We calculate the lattice parameter a and Young's modulus of 7 crystals of space group P-6 that contain silicon with PET-MAD-S 1.6 in UPET, and the table below gives the results.

| crystal | a (Å) | Young's modulus (GPa) |
|---|---|---|
| Hf3Rh3Si2Ge | 6.5191 | 228 |
| Hf3Rh3SiGe2 | 6.5360 | 211 |
| Zr3V2Ru3Si | 6.5412 | 126 |
| Pd6Si2Ge | 6.5523 | 115 |
| Y3Ag3Si2Pb | 7.2126 | 115 |
| Pd6SiGe2 | 6.5851 | 101 |
| GaPt6SiGe | 6.5863 | 90 |

Sorting the rows by lattice parameter a shows that the Young's modulus mostly drops along the way, so a larger lattice parameter a tends to mean a lower Young's modulus. Y3Ag3Si2Pb and Pd6SiGe2 go against this tendency: Y3Ag3Si2Pb has the larger lattice parameter a (7.2126 Å against 6.5851 Å), yet its Young's modulus is higher, 115 GPa against 101 GPa. The lattice parameter a is largest for Y3Ag3Si2Pb, at 7.2126 Å, and smallest for Hf3Rh3Si2Ge, at 6.5191 Å. A close match in lattice parameter a (6.5360 Å for Hf3Rh3SiGe2, 6.5523 Å for Pd6Si2Ge) does not carry over to the Young's modulus, which is 211 GPa for Hf3Rh3SiGe2 and 115 GPa for Pd6Si2Ge.